For 12 crystals of space group P3m1, the density of states near the Fermi level, basal-plane product of resistivity and mean free path, basal-plane Drude plasma energy and volume per atom were calculated with PBEsol. The calculations were run in Quantum ESPRESSO, and the results are collected in the table below.

```
crystal	DOS within 0.2 eV of the Fermi level (states/eV per atom)	basal-plane product of resistivity and mean free path (×10⁻¹⁶ Ω m²)	basal-plane Drude plasma energy (eV)	volume per atom (Å³)
Al3NiCu	0.198	13.019	6.001	13.922
Al3CoAg	0.265	13.733	5.019	15.091
Al3CoCu	0.273	12.931	5.126	13.781
Zr2TaC2N	0.303	10.583	5.624	11.847
Hf2VCN2	0.386	9.638	4.882	10.661
CuPd2Sb	0.459	10.196	5.641	16.379
TiWSi	0.579	27.279	2.117	15.594
TiMoSi	0.623	12.871	3.801	15.539
TiMoC	0.633	19.550	2.278	12.308
TiMoGe	0.678	16.328	3.123	16.142
CuAgIrRu	0.746	5.896	6.697	13.947
CuPtIrRu	0.996	5.251	6.933	13.640
```

The basal-plane product of resistivity and mean free path and the basal-plane Drude plasma energy tend to move in opposite directions. Al3NiCu and Hf2VCN2 run against this tendency. Al3NiCu has the larger basal-plane product of resistivity and mean free path (13.019 ×10⁻¹⁶ Ω m² against 9.638 ×10⁻¹⁶ Ω m²), yet its basal-plane Drude plasma energy is higher (6.001 eV against 4.882 eV). The basal-plane product of resistivity and mean free path hardly separates Al3NiCu (13.019 ×10⁻¹⁶ Ω m²) from TiMoSi (12.871 ×10⁻¹⁶ Ω m²). The basal-plane Drude plasma energy does, with 6.001 eV against 3.801 eV.